Crystals of space group P2_1/m: band gap, mean nearest-neighbour distance and formation energy

This exercise uses 8 crystals of space group P2_1/m. Their band gap, mean nearest-neighbour distance and formation energy come from calculations with rev-vdW-DF2 in VASP 6.6.1.

```
crystal,band gap (eV),mean nearest-neighbour distance (Å),formation energy (eV/atom)
Pb3SO6,2.8,1.879,-1.48
Pb3TeO6,1.1,2.064,-1.16
Pb3SeO6,2.0,1.974,-1.15
ZrPtSe4,0.4,2.585,-0.84
TiPtSe4,0.0,2.535,-0.73
ReWSe4,0.0,2.529,-0.36
ReMoTe4,0.0,2.715,-0.09
ReWTe4,0.0,2.721,-0.01
```

There is a trend. A higher formation energy tends to go with a smaller band gap. Pb3SeO6 has a higher formation energy than Pb3TeO6 (-1.15 eV/atom against -1.16 eV/atom). Yet its band gap is larger: 2.0 eV against 1.1 eV.